**Calculated elastic constant C13 and volume per atom of crystals that contain zirconium**

The calculations covered 16 crystals that contain zirconium. They were done in UPET with PET-OMat-S. The table records the elastic constant C13 and volume per atom for each.

| crystal | structure | C13 (GPa) | volume per atom (Å³) |
|---|---|---|---|
| ZrNb4VN6 | P3m1 | 211.5 | 10.901 |
| SrZrPd2P2 | R3m | 58.2 | 21.305 |
| Zr4TiN5 | R-3m | 167.9 | 11.644 |
| Zr3Nb2Al | R32 | 88.6 | 20.385 |
| Zr2Nb2CrC5 | R-3m | 143.4 | 11.490 |
| Zr2CN | P4/mmm | 105.9 | 12.582 |
| Zr10Pb7 | P-31m | 52.3 | 23.858 |
| ZrTiInC | P-6m2 | 50.8 | 16.916 |
| ZrTi2CN2 | P3m1 | 154.5 | 10.719 |
| Li2ZrWO6 | R3 | 82.5 | 11.109 |
| MgZrHg6 | P-6m2 | 43.8 | 22.398 |
| Zr4Sn2CN | P-3m1 | 83.7 | 17.821 |
| Zr2Ta3N5 | I4/mmm | 158.9 | 11.339 |
| ZrTaNbVC4 | R3m | 166.5 | 11.140 |
| Zr5C2N3 | R-3m | 141.3 | 12.525 |
| Cs2ZrPCl | P-6m2 | 5.9 | 40.595 |

The highest elastic constant C13 belonged to ZrNb4VN6. It came to 211.5 GPa. The lowest belonged to Cs2ZrPCl, at 5.9 GPa. We saw a tendency in the table. Where the volume per atom was larger, the elastic constant C13 was mostly lower.

Compare Zr4TiN5 with Li2ZrWO6. The volume per atom of Zr4TiN5 was 11.644 Å³, that of Li2ZrWO6 was 11.109 Å³. The elastic constant C13 came to 167.9 GPa and 82.5 GPa. So the elastic constant C13 of Zr4TiN5 was higher, against the tendency. The volume per atom was almost equal for ZrNb4VN6 (10.901 Å³) and Li2ZrWO6 (11.109 Å³). The elastic constant C13 was not: 211.5 GPa and 82.5 GPa. The 7 crystals that contain nitrogen had a mean elastic constant C13 of 146.2 GPa. The others averaged 76.9 GPa.